# Calculated band gaps for crystals that contain oxygen

We now look at 11 crystals that contain oxygen. Their band gaps, as given below, come from PBEsol calculations carried out in GPAW 26.7.0. The crystal structures were not relaxed with the same method. That step had already been done with PBE. We should keep in mind that the mean atomic mass comes from the formula alone, not from the calculations.

```
crystal              band gap (eV)  mean atomic mass (u)
ZrHf2TaO8 (Pmm2)              0.00                    63
LiInIr4O8 (F-43m)             0.00                    73
Ta2NbWO8 (P2/m)               0.00                    64
Li2Pd4BiAsO8 (P4mm)           0.39                    53
YBiO4 (I4_1/amd)              0.80                    60
HfSn3O8 (Cmmm)                1.56                    55
SiGe3O8 (P-4m2)               3.18                    31
SrZrO3 (I4/mcm)               3.58                    45
LaYSc2O6 (R32)                3.89                    41
LaYO3 (P3m1)                  3.95                    55
Y2HfTiO7 (Cm)                 4.25                    47
```

Averaged over the 4 crystals that contain yttrium, the band gap is 3.22 eV, compared with 1.24 eV for the remaining crystals. Crystals with a larger band gap mostly have a lower mean atomic mass, although this is a tendency rather than a strict rule. Compare LaYO3 with SiGe3O8. Although the band gap of LaYO3 (3.95 eV) is larger than that of SiGe3O8 (3.18 eV), the mean atomic mass of LaYO3 (55 u) is higher than that of SiGe3O8 (31 u).